Crystals of space group Immm: mean nearest-neighbour distance and maximum zone-centre phonon frequency without LO shift

Each of the 7 crystals of space group Immm below appears with its mean nearest-neighbour distance and maximum zone-centre phonon frequency without LO shift, computed with PET-OMat-S in UPET.

```json
[
  {"crystal": "Ta3NbO8", "mean nearest-neighbour distance (Å)": 2.026, "max. phonon at Γ, no LO shift (cm⁻¹)": 706},
  {"crystal": "Ti3Nb2N5", "mean nearest-neighbour distance (Å)": 2.130, "max. phonon at Γ, no LO shift (cm⁻¹)": 561},
  {"crystal": "Co2Cu3", "mean nearest-neighbour distance (Å)": 2.436, "max. phonon at Γ, no LO shift (cm⁻¹)": 263},
  {"crystal": "Pt4Ru", "mean nearest-neighbour distance (Å)": 2.734, "max. phonon at Γ, no LO shift (cm⁻¹)": 180},
  {"crystal": "Sn3SeS2", "mean nearest-neighbour distance (Å)": 2.928, "max. phonon at Γ, no LO shift (cm⁻¹)": 178},
  {"crystal": "K4AgCl5", "mean nearest-neighbour distance (Å)": 3.030, "max. phonon at Γ, no LO shift (cm⁻¹)": 181},
  {"crystal": "HgPb2Te3", "mean nearest-neighbour distance (Å)": 3.167, "max. phonon at Γ, no LO shift (cm⁻¹)": 100}
]
```

For maximum zone-centre phonon frequency without LO shift, the extremes are Ta3NbO8 with 706 cm⁻¹ and HgPb2Te3 with 100 cm⁻¹. There is a tendency for the maximum zone-centre phonon frequency without LO shift to be lower where the mean nearest-neighbour distance is larger. One case against the tendency: K4AgCl5, with a larger mean nearest-neighbour distance than Pt4Ru (3.030 Å against 2.734 Å), has a maximum zone-centre phonon frequency without LO shift of 181 cm⁻¹, which is higher than the 180 cm⁻¹ of Pt4Ru.